## Crystals of space group P3m1: shear modulus, elastic constant C12 and band gap

The shear modulus, elastic constant C12 and band gap of 6 crystals of space group P3m1 in this table come from rev-vdW-DF2 calculations in CP2K.

```
crystal   shear modulus (GPa)  C12 (GPa)  band gap (eV)
K2Sn2SbP                 15.4      15.40            0.3
MoSnTe4                   8.8      17.54            0.0
Ag2PbSbI                  5.7      29.44            0.4
HfSnS4                   22.4      29.78            1.0
ZnCd3Te4                 13.8      31.17            0.4
NbMoSe3S                 27.5      47.53            0.0
```

Sorting by the elastic constant C12 leaves the band gap without a clear pattern. Ag2PbSbI and HfSnS4 match in elastic constant C12 (29.44 GPa against 29.78 GPa) but not in band gap (0.4 eV against 1.0 eV).